Table of change in volume per atom and distance to the site's neighbours for point defects in crystals that contain carbon

The table holds 13 point defects in crystals that contain carbon with their change in volume per atom and distance to the site's neighbours, all calculated with PBE using GPAW.

```
crystal,crystal structure,defect,change in volume (%),mean distance to neighbours (Å)
NaLiC2,Imm2,"Ca-doped, cell of 32 atoms",2.5,2.543
Si3Ge4C,Pm,25% Sb,6.3,2.635
Si3C,P3m1,25% P,9.3,2.390
Cs4PdPtC4,P-3m1,8.33% Ba,-2.0,3.734
Ti2CN,R-3m,12.5% Zr,3.7,2.221
Ti2Mo2SiC3,P6_3/mmc,25% Hf,2.4,2.283
SiPbC2,R3m,"25% Bi, −1% biaxial strain in the (0001) plane",2.0,2.281
ZrTa2C3,C2/m,25% Sc,-0.5,2.299
NbSi3C4,P3m1,"P-doped, cell of 32 atoms",3.3,2.195
SiSnC2,P6_3mc,12.5% Bi,1.7,2.284
Ge5C,P-62m,16.7% As,4.5,2.015
W2C,P-31m,"B-doped, cell of 27 atoms",0.5,2.137
Hf5Al2C3,R-3m,"Cd-doped, cell of 30 atoms",0.9,3.185
```

The change in volume per atom of Si3C with 25% P, 9.3 %, is the largest change in volume per atom here, while that of Cs4PdPtC4 with 8.33% Ba, −2.0 %, is the smallest change in volume per atom. Sorting by the change in volume per atom does not bring the distance to the site's neighbours into any recognisable order. I split the table: the 6 crystals that contain silicon average 4.2 % in change in volume per atom, the remaining ones 1.4 %.